The table lists the density and volume per atom of 10 crystals of three elements, calculated at the LDA level with VASP 6.6.1. The mean atomic mass is fixed by the chemical formula and therefore does not depend on the calculations.

```
crystal,density (g/cm³),mean atomic mass (u),volume per atom (Å³)
CsSrF3 (cubic perovskite),4.558,55.50,20.2
TaNbO5 (I4mm),4.526,50.55,18.5
Hf3Nb2Ga3 (P6_3/mcm),11.043,116.31,17.5
ZrHf3O8 (P-42m),9.856,62.89,10.6
TiWSi4 (C2/m),7.084,57.34,13.4
Hg4TeO7 (F-43m),8.558,86.83,16.8
B3SbP2 (Imm2),4.538,36.02,13.2
ZnHgPd6 (P-6m2),12.767,113.06,14.7
ScHfN2 (P4/nmm),9.496,62.87,11.0
CeOs4P12 (Im-3),8.148,74.87,15.3
```

In general, the mean atomic mass is higher where the density is higher, although the relation is not strict. One departure from the trend concerns ZrHf3O8 and Hg4TeO7: the density of ZrHf3O8 is higher (9.856 g/cm³ versus 8.558 g/cm³), yet its mean atomic mass (62.89 u) is lower than that of Hg4TeO7 (86.83 u). Density depends on both mean atomic mass and volume per atom. In the case of Hg4TeO7 and ZrHf3O8, the heavier atoms of Hg4TeO7 are more than offset by its volume per atom of 16.8 Å³, compared with 10.6 Å³ for ZrHf3O8, so that Hg4TeO7 is the less dense of the two.